**Calculated density, volume per atom and formation energy of crystals that contain germanium**

Shown below are 11 crystals that contain germanium with their density, volume per atom and formation energy. All values were calculated with PBEsol using Quantum ESPRESSO.

| crystal | density (g/cm³) | volume per atom (Å³) | formation energy (eV/atom) |
|---|---|---|---|
| NiRuGe2 (Pmn2_1) | 9.12 | 13.877 | -0.34 |
| SiGe6Sn (P3m1) | 5.08 | 23.796 | 0.05 |
| NiPtGe2 (Pmn2_1) | 11.25 | 14.723 | -0.42 |
| CdGeP2 (Amm2) | 4.53 | 22.657 | 0.02 |
| Ge2Pb9C (P3m1) | 8.28 | 33.785 | 0.62 |
| ZnGeN2 (Pna2_1) | 6.09 | 11.310 | -0.33 |
| Ti3Co3SiGe2 (P-6) | 6.99 | 13.035 | -0.72 |
| Cu2HgGeS4 (I-42m) | 5.63 | 19.501 | -0.34 |
| VCo6Si3Ge3 (P6mm) | 7.66 | 11.779 | -0.39 |
| Si5GePb2 (Cm) | 5.35 | 24.333 | 0.29 |
| ScAuGe (P6_3mc) | 9.57 | 18.197 | -0.80 |

Among these crystals, the volume per atom is largest for Ge2Pb9C and smallest for ZnGeN2, at 33.785 Å³ and 11.310 Å³ respectively. Crystals with a larger volume per atom tend to have a higher formation energy as well. One counterexample is ScAuGe, whose volume per atom of 18.197 Å³ is larger than that of ZnGeN2 (11.310 Å³), although its formation energy, -0.80 eV/atom, is lower than the -0.33 eV/atom of ZnGeN2.